Below are calculated values of outward shift of the neighbours and maximum shift of a host atom for 8 platinum vacancies. The calculations used PBE in the unnamed code.

| crystal | crystal structure | defect | mean outward shift of neighbours (Å) | max. shift of a host atom (Å) |
|---|---|---|---|---|
| FePt3 | P4/mmm | Pt vacancy (site 2 of 2), cell of 31 atoms | -0.06 | 0.06 |
| Mn5Pt2Re | P4/mmm | Pt vacancy (next to 12 Mn), cell of 31 atoms | -0.02 | 0.06 |
| Cu3AgPt | R3m | Pt vacancy, cell of 34 atoms | -0.05 | 0.07 |
| TiPt | Pmma | Pt vacancy, cell of 31 atoms | -0.03 | 0.12 |
| Au3Pt5 | I4/mmm | Pt vacancy (next to 4 Au and 8 Pt), cell of 31 atoms | -0.05 | 0.13 |
| YPtSb | half-Heusler | Pt vacancy, cell of 47 atoms | -0.07 | 0.17 |
| Pt3Te4 | R-3m | Pt vacancy (next to 3 Pt and 3 Te), cell of 27 atoms | -0.16 | 0.25 |
| Pt3Te4Se2 | Cm | Pt vacancy (next to 1 Se and 5 Te), cell of 26 atoms | 0.08 | 0.30 |

The maximum shift of a host atom and the outward shift of the neighbours show no clear relation in this table.